Table of elastic constant C33, volume per atom and elastic constant C12 for crystals that contain silicon

We calculated the elastic constant C33, volume per atom and elastic constant C12 of 10 crystals that contain silicon with PBEsol, using VASP, and list them in the following table.

| crystal | structure | C33 (GPa) | volume per atom (Å³) | C12 (GPa) |
|---|---|---|---|---|
| SrMg2Si2 | P-3m1 | 50.9 | 25.387 | 43.6 |
| Be2SiSnSb4 | I-4 | 89.6 | 25.936 | 41.0 |
| NiIrSi4 | P4/mmm | 244.0 | 14.119 | 107.5 |
| ScCu2Si2 | I4/mmm | 246.3 | 14.288 | 80.1 |
| CoNiSi2 | P4/mmm | 254.9 | 10.657 | 208.1 |
| Pt2Si | P-62m | 256.6 | 14.370 | 239.2 |
| Zr2SiGeO8 | I-4m2 | 447.0 | 11.339 | 76.1 |
| Si5SnC6 | P3m1 | 498.7 | 11.221 | 105.6 |
| Si2GeC3 | P6_3mc | 521.1 | 10.932 | 108.2 |
| Si3GeO8 | R-3 | 549.8 | 7.689 | 159.3 |

In most cases, the larger the volume per atom, the lower the elastic constant C33. Pt2Si runs against this trend: its volume per atom is larger than that of NiIrSi4 (14.370 Å³ against 14.119 Å³), yet its elastic constant C33 is higher (256.6 GPa against 244.0 GPa).